## Band gaps of crystals of three elements

The band gaps shown here for 9 crystals of three elements were not measured but calculated, with PBE0 as implemented in VASP. The crystal structures had been relaxed beforehand with PBE+D3(BJ). The mean atomic mass given in the table was not a result of the calculations but followed directly from the chemical formula.

```
crystal,structure,band gap (eV),mean atomic mass (u)
Mg2CdCl6,P-31m,6.417,41.5
LiHO,Cmcm,6.315,8.0
Al2TeSe,R3m,2.096,65.1
WMoSe4,Pmmn,1.981,99.3
Bi4Se3S3,P2/m,1.470,116.9
VBiC2,R3m,1.020,71.0
Zn3In2Te6,P3m1,0.842,108.3
Hf2TeSe3,Cm,0.000,120.2
HfSn3Te8,P-3m1,0.000,129.6
```

For the rest of the table the mean band gap was 3.441 eV, whereas for the 4 crystals that contain tellurium it was 0.735 eV. On the whole, the mean atomic mass decreased as the band gap increased, so that crystals with a larger band gap mostly had a lower mean atomic mass. An exception to this tendency was Mg2CdCl6: its band gap was larger than that of LiHO (6.417 eV against 6.315 eV), yet its mean atomic mass was higher (41.5 u against 8.0 u).